In this example we computed the lattice parameter c and Fermi velocity of 7 crystals of space group P-3m1 that contain carbon. Every calculation used PBE and was run in CP2K.

```
crystal	c (Å)	mean Fermi velocity (×10⁵ m/s)
HfWC2	5.54	3.95
TaNbC2	5.56	4.21
HfNbC2	5.61	5.36
Hf2CN	5.49	5.66
TaMoC2	5.68	3.79
Hf2PC	6.09	3.42
Hf2CO	5.60	3.68
```

As a rule, a larger lattice parameter c went along with a lower Fermi velocity in this table. The rule was a tendency, and it had exceptions. The trend breaks for HfNbC2 and HfWC2. Although the lattice parameter c of HfNbC2 is larger (5.61 Å, compared with 5.54 Å for HfWC2), the Fermi velocity of HfNbC2 is higher (5.36 ×10⁵ m/s, compared with 3.95 ×10⁵ m/s).